Calculated surface energy and ionisation energy of films with (11-20) faces

The table below lists the surface energy and ionisation energy of 11 films with (11-20) faces, as they were calculated with PBEsol in Quantum ESPRESSO.

```
crystal            crystal structure    film  surface energy (J/m²)  ionisation energy (eV)
Bi4Te3(11-20)                   R-3m   8.9 Å                    0.5                     4.2
SnGeSiC(11-20)                   R3m   7.4 Å                    1.2                     4.5
GaInSbN(11-20)                  P3m1   7.8 Å                    0.2                     4.6
In5Sb3AsP(11-20)                 R3m   8.9 Å                    0.4                     4.8
AlGa2SbAs2(11-20)               P3m1   6.2 Å                    0.6                     5.0
GaIn4As3P2(11-20)                R3m   6.3 Å                    0.6                     5.1
InCuSeS(11-20)                  P3m1   6.0 Å                    0.4                     5.1
In2PN(11-20)                     R3m   3.8 Å                    0.5                     5.4
KNaI2(11-20)                    R-3m   4.7 Å                    0.2                     5.7
Al4GaAs2P3(11-20)                R3m   3.9 Å                    0.7                     5.8
CdS(11-20)                 NiAs type  11.5 Å                    0.5                     6.2
```

The values of the ionisation energy were scattered without a clear pattern when set against the surface energy. Among the crystals of the table, CdS(11-20) had the highest ionisation energy, at 6.2 eV, and Bi4Te3(11-20) the lowest, at 4.2 eV.